The following table collects degree of spin polarisation near the Fermi level and net spin moment per atom for 14 crystals that contain nickel. These are calculated values, obtained with PBE using GPAW 26.7.0. Before these calculations, the structures had been relaxed with another method, PBEsol.

```
crystal,degree of spin polarisation (%),net moment per atom (μB)
NiMoSi (half-Heusler),22.1,0.48
InCo2Ni (Cmmm),74.7,0.71
CoNiPd (P-3m1),71.3,0.90
CrNiAs (P-62m),49.9,0.94
Co2NiIr (P2_1/m),21.5,0.97
Co4NiPd3 (Amm2),71.1,1.09
Co2NiPt (Pmmm),70.2,1.13
Co2NiRh (P3m1),35.0,1.14
Fe2Ni4PdPt (Pmmm),61.0,1.17
FeNiPt2 (P4/mmm),53.9,1.17
FeNi2Pt (Pmma),56.0,1.18
FeCoNi2 (F-43m),66.7,1.37
Fe3CoNi3 (Cm),57.9,1.58
Fe2NiPt (Pmmm),41.5,1.60
```

- Knowing the degree of spin polarisation near the Fermi level of a crystal here tells us little about its net spin moment per atom.
- If we take the 3 crystals that contain palladium, their mean degree of spin polarisation near the Fermi level is 67.8 %. For the remaining crystals it is 49.9 %.
- Of all the crystals listed, InCo2Ni has the highest degree of spin polarisation near the Fermi level, at 74.7 %. The lowest degree of spin polarisation near the Fermi level belongs to Co2NiIr, at 21.5 %.